**A table of mean nearest-neighbour distance, work function and maximum atomic spin moment for films with (100) faces**

This table collects calculated values for 8 films with (100) faces. The properties shown are mean nearest-neighbour distance, work function and maximum atomic spin moment, and every value comes from PBE calculations in GPAW 26.7.0.

```
crystal       crystal structure    film  mean nearest-neighbour distance (Å)  work function (eV)  max. spin moment of an atom (μB)
MnFe6(100)                 C2/m   8.9 Å                                2.432               4.223                              2.72
FeCl2(100)               rutile  14.8 Å                                2.418               5.751                              3.44
Mn2GaSi(100)             Pmn2_1   3.8 Å                                2.455               4.482                              2.75
FeCoN(100)               Pmn2_1   4.2 Å                                1.848               4.530                              2.31
CeAsS(100)               P4/nmm   5.9 Å                                2.749               3.869                              0.42
FeCo(100)                  C2/m  16.9 Å                                2.422               4.041                              2.91
FeCoB2(100)              Pmn2_1   6.0 Å                                1.933               4.996                              1.97
TiVO4(100)                I-4m2   5.7 Å                                1.853               4.808                              0.83
```

Of all the crystals in the table, CeAsS(100) has the largest mean nearest-neighbour distance, at 2.749 Å, and FeCoN(100) has the smallest mean nearest-neighbour distance, at 1.848 Å. In this table, a larger mean nearest-neighbour distance mostly comes with a smaller work function. We should read this as a tendency, since not every pair of crystals follows it. One exception is given by FeCl2(100) and FeCoN(100), with values of mean nearest-neighbour distance of 2.418 Å and 1.848 Å and values of work function of 5.751 eV and 4.530 eV. Here the crystal with the larger mean nearest-neighbour distance, FeCl2(100), has the larger work function. Looking only at the mean nearest-neighbour distance, we could hardly tell FeCl2(100) (2.418 Å) from FeCo(100) (2.422 Å). Their work function, however, is clearly different, with 5.751 eV for FeCl2(100) and 4.041 eV for FeCo(100).